### Minimum direct gap, elastic constant C33 and elastic constant C44 across crystals of space group P-3m1, as calculated

Using r2SCAN+rVV10 as implemented in VASP 6.6.1, we computed the minimum direct gap, elastic constant C33 and elastic constant C44 of 8 crystals of space group P-3m1, and the table shows them side by side.

| crystal | minimum direct gap (eV) | C33 (GPa) | C44 (GPa) |
|---|---|---|---|
| MgH2O2 | 5.28 | 86 | 34 |
| CaH2O2 | 4.88 | 60 | 15 |
| HC | 3.89 | 31 | 6 |
| CdH2O2 | 2.58 | 68 | 23 |
| SiH | 2.40 | 14 | 10 |
| HfSnS4 | 2.03 | 33 | 10 |
| HfSnSe4 | 1.32 | 30 | 9 |
| GeH | 1.27 | 17 | 10 |

Across the table, minimum direct gaps run from 1.27 eV for GeH to 5.28 eV for MgH2O2. A higher elastic constant C33 generally goes with a larger minimum direct gap here, although individual crystals may not follow it. HfSnSe4 and SiH do not fit the pattern. The elastic constant C33 of HfSnSe4, 30 GPa, is higher than that of SiH, 14 GPa, but its minimum direct gap is smaller: 1.32 eV versus 2.40 eV. Those that contain oxygen, 3 in all, reach a mean minimum direct gap of 4.25 eV, while the remaining crystals average 2.18 eV.